### Density of states near the Fermi level, mean nearest-neighbour distance and formation energy, calculated for crystals of space group P2/m

Calculated values of density of states near the Fermi level, mean nearest-neighbour distance and formation energy are given for 15 crystals of space group P2/m. The calculations used PBE in GPAW. The mean atomic mass is not a calculated result but follows from the formula.

```
crystal     DOS within 0.2 eV of the Fermi level (states/eV per atom)  mean nearest-neighbour distance (Å)  formation energy (eV/atom)  mean atomic mass (u)
CuAu3Sn4                                                        0.353                               2.7790                      −0.147                   141
TaW3                                                            0.358                               2.7714                      −0.071                   183
NbW3                                                            0.382                               2.7689                      −0.060                   161
TaNbMo2                                                         0.691                               2.7664                      −0.090                   116
ZrW2Mo                                                          0.789                               2.7631                       0.074                   139
TaW                                                             0.775                               2.7493                      −0.044                   182
TaMo7                                                           0.570                               2.7273                      −0.049                   107
Cu3AuSn4                                                        0.347                               2.6657                      −0.068                   108
NiPtRu2                                                         1.556                               2.6651                       0.115                   114
SrLuAl4Ge4                                                      0.211                               2.6495                      −0.351                    66
AlInCu2                                                         0.341                               2.6432                       0.089                    67
CaLuAl4Ge4                                                      0.204                               2.6385                      −0.361                    61
MnFe2Pd3                                                        0.612                               2.6325                      −0.078                    81
Ti2MnMo                                                         1.218                               2.5680                      −0.049                    62
Al5Co2Ru3                                                       0.651                               2.5306                      −0.610                    56
```

Where the mean nearest-neighbour distance is larger, the mean atomic mass is mostly higher too. Compare CuAu3Sn4 with TaW: the mean nearest-neighbour distance is 2.7790 Å against 2.7493 Å, so larger for CuAu3Sn4, while the mean atomic mass of CuAu3Sn4 is lower, 141 u against 182 u. The mean nearest-neighbour distance of CuAu3Sn4 is the largest in the table, at 2.7790 Å, and that of Al5Co2Ru3 the smallest, at 2.5306 Å.